For 15 crystals that contain indium, I calculated the minimum direct gap and volume per atom with AM05 in Quantum ESPRESSO, and the results are in the table below.

| crystal | minimum direct gap (eV) | volume per atom (Å³) |
|---|---|---|
| Cs2LiInCl6 (Fm-3m) | 2.9 | 27.96 |
| In3AsP2 (I-4m2) | 0.2 | 26.44 |
| InP (wurtzite) | 0.7 | 25.33 |
| InPS4 (I-4) | 2.5 | 25.16 |
| Al2InP3 (P3m1) | 1.8 | 22.18 |
| In2BP3 (I-4m2) | 0.3 | 20.18 |
| YInN2 (P3m1) | 0.8 | 16.57 |
| ScIn3N4 (P-43m) | 1.2 | 15.21 |
| YInO3 (R32) | 2.8 | 13.64 |
| InCuO2 (P6_3/mmc) | 0.7 | 13.62 |
| GaInN2 (P3m1) | 0.3 | 13.45 |
| ScInO3 (R-3) | 3.1 | 13.04 |
| MgIn2O4 (spinel) | 1.9 | 12.83 |
| ScZnInO4 (R3m) | 1.9 | 12.60 |
| Sc2InN3 (P-3m1) | 2.1 | 11.63 |

I can't see any clear relation between the minimum direct gap and the volume per atom in this table. ScInO3 has the largest minimum direct gap in the table, at 3.1 eV, and In3AsP2 the smallest, at 0.2 eV.